**Table of minimum optical phonon frequency and elastic constant C12 for crystals that contain oxygen**

For 6 crystals that contain oxygen, the minimum optical phonon frequency and elastic constant C12 were computed with PET-OMat-S using UPET, and the results are given in the table.

```
crystal             min. optical phonon at Γ (cm⁻¹)  C12 (GPa)
WSeO2 (P4/mmm)                               -188.5       31.6
TiNbPb2O6 (P4/mmm)                            -46.6      109.5
Zn4CdO5 (I-4m2)                                59.1       66.4
TiNbO4 (I4_1md)                               116.8       32.6
MgTi4NiO8 (F-43m)                             130.8      130.1
Y2O3 (P-3m1)                                  131.9      138.9
```

At 131.9 cm⁻¹, Y2O3 has the highest minimum optical phonon frequency in the table, and WSeO2, at -188.5 cm⁻¹, has the lowest. As a rule, though with some exceptions, the elastic constant C12 is higher for crystals whose minimum optical phonon frequency is higher. Compared with TiNbPb2O6, TiNbO4 has a higher minimum optical phonon frequency (116.8 cm⁻¹ versus -46.6 cm⁻¹) but a lower elastic constant C12 (32.6 GPa versus 109.5 GPa), contrary to the general pattern.

By convention, imaginary phonon frequencies are listed in the table as negative numbers. A structure with such a frequency is not stable in this form.